The rows hold 17 crystals that contain zinc. Their mean nearest-neighbour distance and density of states near the Fermi level are calculated values, obtained with PBE in GPAW. Mean atomic mass comes from the formula alone, not from the calculations.

| crystal | structure | mean nearest-neighbour distance (Å) | mean atomic mass (u) | DOS within 0.2 eV of the Fermi level (states/eV per atom) |
|---|---|---|---|---|
| Na2VZnO4 | P-6m2 | 1.959 | 28 | 0.2 |
| ZnCo3N | Pm-3m | 2.031 | 51 | 0.9 |
| ZnAlNi6C2 | P4/mmm | 2.035 | 47 | 0.5 |
| Ca2ZnGe3H2 | Pm | 2.074 | 46 | 0.0 |
| Zn6Cu2CO | P4/mmm | 2.188 | 55 | 0.3 |
| NbV2Zn | Ama2 | 2.502 | 65 | 1.7 |
| ZnNi | P4/mmm | 2.522 | 62 | 0.3 |
| Zn2NiHg | P4/mmm | 2.612 | 98 | 0.4 |
| ZnGa8Pt | C222 | 2.616 | 82 | 0.4 |
| Zn3Cu | P6_3/mmc | 2.638 | 65 | 0.2 |
| LiZn3 | P6_3/mmc | 2.698 | 51 | 0.3 |
| ZnHgBiBr | P3m1 | 2.745 | 139 | 0.2 |
| Zn4Bi2S | P4/mmm | 2.781 | 102 | 0.4 |
| BaLaZn2Ge2 | P-6m2 | 2.812 | 92 | 0.4 |
| Li2ZnCd4Au | R3m | 2.830 | 91 | 0.3 |
| ZnGeTe2 | R-3m | 2.916 | 98 | 0.3 |
| NaZnSb | P4/nmm | 2.941 | 70 | 0.1 |

No crystal in the table exceeds NaZnSb in mean nearest-neighbour distance, at 2.941 Å. None falls below Na2VZnO4, at 1.959 Å. Sort the rows by mean nearest-neighbour distance, and the mean atomic mass mostly rises along with it. NaZnSb breaks the tendency. With 2.941 Å, its mean nearest-neighbour distance is larger than the 2.745 Å of ZnHgBiBr. Its mean atomic mass of 70 u is lower than the 139 u of ZnHgBiBr.